### Computed bulk modulus and elastic constant C44 of selected crystals of three elements

Calculated values of bulk modulus and elastic constant C44 are given below for 7 crystals of three elements. All were obtained with PBE in CP2K.

```
crystal,structure,bulk modulus (GPa),C44 (GPa)
K2PtC2,P-3m1,39.0,5.7
KSbS2,R-3m,39.5,25.0
Y4As2Se3,P-6m2,56.2,13.9
Ge3Se2S,I4/mmm,59.2,19.1
Sc3PbB,Pm-3m,77.7,58.6
Sc3CdC,Pm-3m,92.8,63.4
HfNbN2,P-6m2,271.0,131.9
```

Values of the elastic constant C44 range from 5.7 GPa for K2PtC2 to 131.9 GPa for HfNbN2. The bulk modulus and the elastic constant C44 tend to rise together, with a higher bulk modulus usually accompanied by a higher elastic constant C44. One departure from this is found for Y4As2Se3 compared with KSbS2. The bulk modulus is higher for Y4As2Se3 (56.2 GPa against 39.5 GPa), but the elastic constant C44 is lower (13.9 GPa against 25.0 GPa).